Table: density and mean nearest-neighbour distance of crystals of four elements

I've put the density and mean nearest-neighbour distance of 17 crystals of four elements into the table below. The figures come from PBEsol calculations run in the unnamed plane-wave code. The mean atomic masses come straight from the chemical formulae rather than from the calculations.

\begin{tabular}{lrrrr}
\hline
crystal & structure & density (g/cm³) & mean nearest-neighbour distance (Å) & mean atomic mass (u) \\
\hline
Ca4LiB3N6 & Im-3m & 2.703 & 1.737 & 20.3 \\
ScAlGa2N4 & P3m1 & 4.689 & 1.948 & 33.4 \\
LiOsSi2O6 & Fm-3m & 5.427 & 2.022 & 34.9 \\
MgGaInO4 & R3m & 5.548 & 1.987 & 39.0 \\
GdYCuO4 & Cmcm & 7.216 & 2.099 & 53.4 \\
Ti2Ta3V2C7 & R-3m & 9.738 & 2.146 & 58.9 \\
ZrHfCo4Ni4 & Cmmm & 9.531 & 2.382 & 74.0 \\
Hf2SnPb3O9 & P4/mmm & 9.941 & 2.212 & 82.8 \\
GaInSbP & R3m & 5.172 & 2.522 & 84.3 \\
Cs2InPBr6 & P4/mmm & 4.517 & 2.897 & 89.1 \\
Ba10Al10InBi & Pmm2 & 4.753 & 3.146 & 89.4 \\
Ga2Ag2TeSe3 & Fmm2 & 5.837 & 2.505 & 90.0 \\
AlGa2InSb4 & R3m & 5.283 & 2.670 & 96.0 \\
PdPtSiGe & Pm & 10.863 & 2.458 & 100.6 \\
Ga2In2Sb3As & R3m & 5.607 & 2.620 & 101.2 \\
SnPbSeS & P4/mmm & 6.936 & 2.962 & 109.2 \\
Cs2Sn2I3Br3 & Cmmm & 4.405 & 3.132 & 112.4 \\
\hline
\end{tabular}

- The density ranges from 2.703 g/cm³ for Ca4LiB3N6 up to 10.863 g/cm³ for PdPtSiGe.
- There is no obvious link between the mean nearest-neighbour distance and the density here.
- Compare Ga2Ag2TeSe3 and PdPtSiGe: nearly equal in mean nearest-neighbour distance (2.505 Å, 2.458 Å), yet clearly apart in density (5.837 g/cm³, 10.863 g/cm³).